## Table of maximum atomic spin moments for crystals that contain manganese

For 19 crystals that contain manganese we computed the maximum atomic spin moments at the r2SCAN level in VASP. The results are given in the following table. For the structures, we relied on a prior relaxation with PBE+U. The mean atomic mass in the table comes straight from the formula, not from the calculations.

| crystal | mean atomic mass (u) | max. spin moment of an atom (μB) |
|---|---|---|
| Li3MnB3O7 (P-1) | 15.7 | 4.56 |
| Li3Mn2NiO6 (C2/m) | 23.8 | 3.36 |
| MnAl2O4F (P3_2) | 24.0 | 3.81 |
| NaLi2Mn6O12 (P-3) | 26.6 | 3.45 |
| KMnCrF6 (Imma) | 28.9 | 4.60 |
| MnFeSiO4 (P2_12_12_1) | 29.0 | 4.54 |
| Ca4Mn9O17 (C2) | 30.9 | 4.31 |
| Mn4Co3O6F6 (I-43m) | 31.9 | 4.20 |
| MnFe2O4 (spinel) | 32.9 | 4.29 |
| RbK2Mn3F9 (P6_3/mmc) | 33.3 | 4.59 |
| Rb2V2MnO8 (P4bm) | 35.1 | 2.53 |
| Mn4In2O9 (C2/m) | 39.6 | 3.77 |
| Sr3MnGaO6 (C2/c) | 44.0 | 3.70 |
| Ba2LiMn3O6 (Fmmm) | 45.2 | 3.23 |
| KLaMnO3 (C2/m) | 46.8 | 4.31 |
| Cs3MnFe2F9 (P6_3/mmc) | 49.1 | 4.60 |
| LiLa4MnO8 (Cmmm) | 53.3 | 3.58 |
| Ba5ScMn2O10 (I4/mmm) | 55.6 | 3.36 |
| V3Mn3Tl4O12 (F222) | 60.3 | 4.51 |

The mean atomic mass does not follow the maximum atomic spin moment in any obvious way here.